# The lattice parameter a and lattice parameter b of crystals of space group P-1 that contain bromine from calculation

The table lists the lattice parameter a and lattice parameter b of 6 crystals of space group P-1 that contain bromine, calculated with r2SCAN+rVV10 in the unnamed plane-wave code. Unlike the other columns, the mean atomic mass was derived from the formula rather than calculated.

```
crystal          a (Å)  b (Å)  mean atomic mass (u)
MoTe4Br           6.85  7.890                114.38
SiH22C16Br6N2F2   7.16  8.001                 16.08
SnH22C16Br6N2F2   7.24  8.049                 17.93
PbH22C16Br6N2F2   7.25  8.082                 19.73
C4S3Br4           7.72  8.106                 42.17
H2SeC6S2Br2       7.25  8.209                 29.00
```

Among these crystals, the lattice parameter b was largest for H2SeC6S2Br2, with 8.209 Å, and smallest for MoTe4Br, with 7.890 Å. Crystals with a larger lattice parameter b mostly showed a larger lattice parameter a as well. The comparison of H2SeC6S2Br2 with C4S3Br4 ran counter to this: a lattice parameter b of 8.209 Å against 8.106 Å came with a lattice parameter a of 7.25 Å against 7.72 Å, so the lattice parameter a of H2SeC6S2Br2 was smaller.